The following table gives the density and formation energy of 11 crystals that contain indium. The values are results of PET-OMAD-S calculations carried out in UPET. The mean atomic mass is fixed by the composition and is not an outcome of the calculations.

```
crystal	structure	mean atomic mass (u)	density (g/cm³)	formation energy (eV/atom)
TiInAu	half-Heusler	120	9.79	-0.30
BaIn2	Imma	122	6.50	-0.52
In3AsN2	I-4m2	75	6.47	0.07
Sc3In2N5	R-3m	43	6.16	-1.18
Na2InAuP2	P-4m2	70	5.52	-0.22
Ga2InSbAs2	I-4m2	88	5.50	-0.19
AlIn2P3	P-3m1	58	5.14	-0.12
In8AsP7	Fmm2	76	4.88	-0.20
AlGaIn2S6	R3	52	4.38	-0.68
AlGa2In3P6	P31m	58	4.23	-0.30
KInTeS	Pmm2	78	3.63	-0.68
```

As far as this table goes, the mean atomic mass does not follow the formation energy in any clear way. Averaged over the 3 crystals that contain arsenic, the formation energy is -0.11 eV/atom, against -0.50 eV/atom for the others.